This table covers 15 crystals that contain silver. Listed are density of states near the Fermi level and shear modulus, calculated at the PBEsol level with the unnamed plane-wave code.

```
crystal   structure  DOS within 0.2 eV of the Fermi level (states/eV per atom)  shear modulus (GPa)
ZnAg      CsCl type                                                        0.2                 28.4
SrIn2Ag      P4/mmm                                                        0.4                 19.8
NiCu2Ag        P4mm                                                        0.5                 46.2
La2CuAg      P4/mmm                                                        1.0                 17.7
In2Ni3Ag     P6/mmm                                                        0.8                 41.3
AgPdSnSb       P3m1                                                        0.4                 26.2
AgPdSn2       P-3m1                                                        0.4                 23.7
ZnNiAg2      P4/mmm                                                        0.3                 53.8
In5Ag2         C2/m                                                        0.4                  5.0
Ag2Pd7        P-31m                                                        1.4                 55.7
Ti2CuAg        P4mm                                                        0.6                 61.7
InCuAg2        Pmm2                                                        0.3                 26.6
CdAgN         P-6m2                                                        0.1                 21.4
AgPt         P4/mmm                                                        0.7                 49.8
AgSn3         P-6m2                                                        0.5                  9.2
```

Values of shear modulus range from 5.0 GPa for In5Ag2 to 61.7 GPa for Ti2CuAg. Knowing density of states near the Fermi level gives no clear indication of shear modulus for these crystals. Of the crystals, 3 contain nickel. Their shear modulus averages 47.1 GPa, against 28.8 GPa for the remainder.